**Mean nearest-neighbour distance and formation energy for crystals that contain zirconium**

This table collects 12 crystals that contain zirconium together with their mean nearest-neighbour distance and formation energy. The values come from calculations with SevenNet-0, run in SevenNet. The mean atomic mass in the table is not a result of the calculations. It follows directly from the chemical formula.

| crystal | structure | mean nearest-neighbour distance (Å) | mean atomic mass (u) | formation energy (eV/atom) |
|---|---|---|---|---|
| Zr3HfSe8 | Amm2 | 2.7637 | 90 | -1.175 |
| Zr3Hf5Si8 | C2 | 2.5882 | 87 | -0.872 |
| Zr6ZnCu | Pm-3 | 2.8194 | 85 | -0.055 |
| ZrTiSe4 | P-4m2 | 2.7109 | 76 | -1.037 |
| Zr3HfS8 | P-42m | 2.5849 | 59 | -1.395 |
| Zr4CN3 | R-3m | 2.3071 | 52 | -1.521 |
| Zr2CN | P4/nmm | 2.3137 | 52 | -1.317 |
| BaSrZr2O6 | Cmmm | 2.2499 | 50 | -3.252 |
| Sr2ZrSnO6 | Pmm2 | 2.1980 | 48 | -2.732 |
| BaSrZrTiO6 | I-4 | 2.1623 | 46 | -3.198 |
| ZrSi3O8 | R3m | 1.6479 | 25 | -2.861 |
| ZrSi5N8 | Pm | 1.7633 | 25 | -1.062 |

Crystals with a higher mean atomic mass mostly have a larger mean nearest-neighbour distance as well. The trend is not followed by Zr3HfSe8 and Zr6ZnCu. The mean atomic mass of Zr3HfSe8 is higher (90 u, against 85 u for Zr6ZnCu), while the mean nearest-neighbour distance of Zr3HfSe8, at 2.7637 Å, is smaller than the 2.8194 Å of Zr6ZnCu. The largest mean nearest-neighbour distance belongs to Zr6ZnCu (2.8194 Å), and the smallest to ZrSi3O8 (1.6479 Å).